Calculations with PBEsol in VASP provide the band gap and maximum atomic spin moment of the 10 crystals of space group R3 that contain oxygen gathered in the table below.

| crystal | band gap (eV) | max. spin moment of an atom (μB) |
|---|---|---|
| MnRu2BiO6 | 0.000 | 2.81 |
| LaFe2BiO6 | 0.000 | 3.44 |
| LaFe2RuO6 | 0.000 | 3.46 |
| MnFeBiSbO6 | 0.000 | 3.50 |
| HfFe2PbO6 | 0.812 | 3.67 |
| NaFeBi2O6 | 0.000 | 3.83 |
| Sc2AlFeO6 | 0.741 | 3.95 |
| GaFeAs2O6 | 0.450 | 3.96 |
| MnBiO3 | 0.265 | 4.05 |
| Gd2AlGaO6 | 3.176 | 6.78 |

- Averaged over the 5 crystals that contain bismuth, the band gap comes to 0.053 eV, compared with 1.036 eV for the remainder.
- A tendency can be seen between the two properties, in that a larger maximum atomic spin moment usually comes with a larger band gap.
- The tendency does not hold everywhere. Compared with HfFe2PbO6, MnBiO3 has the larger maximum atomic spin moment (4.05 μB against 3.67 μB) but a band gap that is smaller, 0.265 eV against 0.812 eV.